# Computed density of states near the Fermi level, degree of spin polarisation near the Fermi level and net spin moment per atom of crystals that contain palladium

For 14 crystals that contain palladium, we calculated the density of states near the Fermi level, degree of spin polarisation near the Fermi level and net spin moment per atom with PBEsol, using FLEUR. The results are given below. All structures used here were relaxed beforehand with PBE. No calculation enters the mean atomic mass, which is fixed by the chemical formula.

| crystal | mean atomic mass (u) | DOS within 0.2 eV of the Fermi level (states/eV per atom) | degree of spin polarisation (%) | net moment per atom (μB) |
|---|---|---|---|---|
| VPd3 (Cu3Au type) | 92.6 | 1.21 | 89 | 0.31 |
| Ni5Pd3 (I4/mmm) | 76.6 | 1.68 | 79 | 0.58 |
| CoPd (C2/m) | 82.7 | 1.20 | 78 | 1.11 |
| Ni3Pd2 (R-3m) | 77.8 | 1.71 | 77 | 0.54 |
| CoPd (R-3m) | 82.7 | 1.16 | 75 | 1.09 |
| SmGa2Pd2 (I4/mmm) | 100.5 | 2.34 | 73 | 1.20 |
| Fe3Pd2 (R-3m) | 76.1 | 1.05 | 71 | 1.83 |
| Co3Pd2 (R-3m) | 77.9 | 1.03 | 69 | 1.21 |
| Co3Pd (P-6m2) | 70.8 | 1.04 | 69 | 1.36 |
| Fe2Pd (Fmmm) | 72.7 | 0.87 | 61 | 1.95 |
| MnFePd2 (I-4m2) | 80.9 | 0.74 | 58 | 1.89 |
| MnPd (R-3m) | 80.7 | 0.73 | 54 | 2.11 |
| MnFeCoPd (P4mm) | 69.0 | 1.01 | 42 | 2.08 |
| MnNiPdPt (Pmmm) | 103.8 | 0.94 | 2 | 1.18 |

MnPd has the largest net spin moment per atom in the table, and VPd3 has the smallest net spin moment per atom. Crystals with a larger net spin moment per atom tend to have a lower degree of spin polarisation near the Fermi level. Compared with MnNiPdPt, Fe3Pd2 has a larger net spin moment per atom (1.83 μB against 1.18 μB) but a higher degree of spin polarisation near the Fermi level (71 % against 2 %), contrary to the trend. SmGa2Pd2 and MnNiPdPt are close in net spin moment per atom (1.20 μB versus 1.18 μB) but differ clearly in degree of spin polarisation near the Fermi level (73 % versus 2 %).